The volume per atom, density of states near the Fermi level and band gap were calculated for 16 crystals of four elements. The method is r2SCAN. The program is the unnamed code. Mean atomic mass is fixed by the formula. It is not an output of the calculations.

| crystal | mean atomic mass (u) | volume per atom (Å³) | DOS within 0.2 eV of the Fermi level (states/eV per atom) | band gap (eV) |
|---|---|---|---|---|
| AlAgPtRu (F-43m) | 108 | 14.8 | 0.852 | 0.0 |
| Ba2AuPtAs2 (P-6m2) | 136 | 26.8 | 0.294 | 0.0 |
| Ga2SbAsN2 (P3m1) | 61 | 17.2 | 0.136 | 0.0 |
| Ga2In2Bi3As (Pmm2) | 134 | 32.6 | 0.065 | 0.0 |
| BaLaCo2O6 (P4/mmm) | 49 | 11.6 | 0.464 | 0.0 |
| TaWMo2P4 (Pmm2) | 85 | 14.8 | 0.423 | 0.0 |
| Nb2V2CN3 (P4mm) | 43 | 9.9 | 0.708 | 0.0 |
| CdCu2HgS4 (P3m1) | 71 | 21.1 | 0.535 | 0.0 |
| Ta2NbWMo2 (Cmm2) | 138 | 16.7 | 0.683 | 0.0 |
| ZrTaSiN (R3m) | 79 | 14.7 | 0.231 | 0.0 |
| Ti3SiCN3 (P4mm) | 28 | 9.3 | 0.285 | 0.0 |
| Ba2TiTaO6 (P4/mmm) | 60 | 13.3 | 0.218 | 0.0 |
| NiRuSiSn (Pmn2_1) | 77 | 15.6 | 0.396 | 0.0 |
| Pb4Bi2PN (Amm2) | 161 | 27.2 | 0.470 | 0.0 |
| Ti4InGeC2 (P-6m2) | 50 | 14.2 | 0.395 | 0.0 |
| NbSi3Ge2C2 (P3m1) | 43 | 16.1 | 0.306 | 0.0 |

Crystals with a higher mean atomic mass mostly have a larger volume per atom. AlAgPtRu is an exception. Its mean atomic mass is higher than that of Ga2SbAsN2 (108 u against 61 u). But its volume per atom is smaller: 14.8 Å³ against 17.2 Å³.